**Crystals that contain chromium: net spin moment per atom and density**

Here are calculated net spin moment per atom and density for 9 crystals that contain chromium. The calculations were done with PBEsol in Quantum ESPRESSO 7.5. The mean atomic mass is not a calculated result. It follows from the formula.

```json
[
  {"crystal": "Cr5Te8 (C2/m)", "net moment per atom (μB)": 1.1, "mean atomic mass (u)": 98.52, "density (g/cm³)": 6.86},
  {"crystal": "Na3CrI6 (P-31c)", "net moment per atom (μB)": 0.3, "mean atomic mass (u)": 88.24, "density (g/cm³)": 4.13},
  {"crystal": "CrAuO2 (C2/m)", "net moment per atom (μB)": 0.0, "mean atomic mass (u)": 70.24, "density (g/cm³)": 10.08},
  {"crystal": "Rb4CrS4 (P-43m)", "net moment per atom (μB)": 0.2, "mean atomic mass (u)": 58.01, "density (g/cm³)": 3.12},
  {"crystal": "CrFe3 (R-3m)", "net moment per atom (μB)": 1.4, "mean atomic mass (u)": 54.88, "density (g/cm³)": 8.36},
  {"crystal": "Cr3S4 (C2/m)", "net moment per atom (μB)": 1.0, "mean atomic mass (u)": 40.60, "density (g/cm³)": 4.55},
  {"crystal": "Zr2Ti2CrN5 (Immm)", "net moment per atom (μB)": 0.3, "mean atomic mass (u)": 40.02, "density (g/cm³)": 6.45},
  {"crystal": "Ti4CrN3 (P6_3/mmc)", "net moment per atom (μB)": 0.3, "mean atomic mass (u)": 35.69, "density (g/cm³)": 5.50},
  {"crystal": "KCrF3 (I4/mcm)", "net moment per atom (μB)": 0.8, "mean atomic mass (u)": 29.62, "density (g/cm³)": 3.51}
]
```

The largest net spin moment per atom in the table belongs to CrFe3 (1.4 μB), the smallest to CrAuO2 (0.0 μB). Density does not follow net spin moment per atom in any obvious way in these data.